Calculated electronic permittivity, lattice parameter c and minimum optical phonon frequency of crystals of space group P-62m that contain fluorine

For each of 7 crystals of space group P-62m that contain fluorine, the electronic permittivity, lattice parameter c and minimum optical phonon frequency were calculated using PBEsol as implemented in the unnamed plane-wave code, and the results are collected in the following table.

```
crystal  electronic relative permittivity  c (Å)  min. optical phonon at Γ (cm⁻¹)
CaF2                                 2.51  3.482                             71.9
ThK2F6                               2.37  3.799                             58.5
SrF2                                 2.48  3.691                             57.9
ThRb2F6                              2.42  3.816                             46.0
BaF2                                 2.65  3.940                             42.7
ThCs2F6                              2.57  3.846                             38.0
ThNa2F6                              2.40  3.800                            −50.5
```

The values of minimum optical phonon frequency span the interval between −50.5 cm⁻¹, for ThNa2F6, and 71.9 cm⁻¹, for CaF2. There is a general tendency for the minimum optical phonon frequency to decrease as the lattice parameter c increases. BaF2 and ThNa2F6 depart from this trend: BaF2 has the larger lattice parameter c (3.940 Å against 3.800 Å), yet its minimum optical phonon frequency is higher (42.7 cm⁻¹ against −50.5 cm⁻¹). Although the lattice parameter c is nearly identical for ThRb2F6 (3.816 Å) and ThNa2F6 (3.800 Å), their minimum optical phonon frequencies differ markedly, at 46.0 cm⁻¹ and −50.5 cm⁻¹. Averaged over the 4 crystals that contain thorium, the minimum optical phonon frequency is 23.0 cm⁻¹. For the other crystals the average is 57.5 cm⁻¹. The minimum optical phonon frequency falls steadily on going down the group in the series CaF2 71.9 cm⁻¹, SrF2 57.9 cm⁻¹, BaF2 42.7 cm⁻¹.

Negative values in this table denote imaginary phonon frequencies, which indicate that the structure is not stable in this form.